Using SevenNet-0+D3(BJ) in SevenNet, we calculate the elastic constant C11, bulk modulus and density for each of 14 crystals that contain mercury. The table shows the values.

```
crystal       structure  C11 (GPa)  bulk modulus (GPa)  density (g/cm³)
In2HgS4             I-4         39                32.3              5.2
Hg3PBrO4          P2_13         40                36.3              8.5
HgTe        zinc blende         44                39.4              7.7
Hg4TeSe3           P3m1         50                44.9              7.8
CdHgTeS            P3m1         52                43.4              6.5
CdHg4Te5          I-4m2         52                39.8              7.3
MgHgTe2            P3m1         52                39.9              5.8
HgSe        zinc blende         53                48.1              7.8
ZnCdHgTe3          P3m1         54                42.2              6.5
HgS         zinc blende         57                53.0              7.4
Zn5Hg2Te6S          R3m         63                47.2              6.3
CdHg4S5           I-4m2         70                54.5              6.9
AlHgAsSe            R3m         80                57.6              6.2
Zn2HgO3              R3        134               108.8              7.6
```

Zn2HgO3 has the highest bulk modulus in the table, 108.8 GPa, and In2HgS4 has the lowest bulk modulus, 32.3 GPa. The elastic constant C11 tends to rise with the bulk modulus: where the bulk modulus is higher, the elastic constant C11 is mostly higher too. Hg4TeSe3 and CdHg4Te5 go against this tendency: Hg4TeSe3 has the higher bulk modulus (44.9 GPa against 39.8 GPa), yet its elastic constant C11 is lower, 50 GPa against 52 GPa. The mean bulk modulus comes to 66.1 GPa for the 3 crystals that contain zinc and to 44.5 GPa for the others. With one element moving down its group, the bulk modulus falls each time, as the series HgS 53.0 GPa, HgSe 48.1 GPa, HgTe 39.4 GPa shows.